**Maximum gap near the Fermi level and defect formation energy of sulfur vacancies in crystals that contain sulfur**

The entries in the table are the maximum gap near the Fermi level and defect formation energy of 6 sulfur vacancies in crystals that contain sulfur, computed with PBE in Quantum ESPRESSO.

```
crystal     crystal structure                                                                 defect  max. gap near the Fermi level (eV)  defect formation energy (eV)
Ga2S3                      Cc                              S vacancy (site 2 of 3), cell of 29 atoms                               1.345                          1.57
Mg4Te3S                 P-4m2  S vacancy, +0.75% biaxial strain in the (001) plane, cell of 31 atoms                               1.174                          4.18
CdPb2SeS2                P3m1                    S vacancy (next to 3 Cd and 3 Pb), cell of 23 atoms                               0.475                          2.19
MgCd5Te3S3                 Pm                    S vacancy (next to 2 Cd and 2 Mg), cell of 23 atoms                               0.971                          3.02
Zn2SeS                   P3m1                              S vacancy (site 1 of 3), cell of 35 atoms                               1.389                          3.53
Zn2Cd4SeS5                 Cm                              S vacancy (site 3 of 5), cell of 23 atoms                               1.435                          2.37
```

Knowing the maximum gap near the Fermi level of a crystal in this table tells us little about its defect formation energy.

The defects considered here are neutral, and their energies refer to atoms exchanged with the pure elements.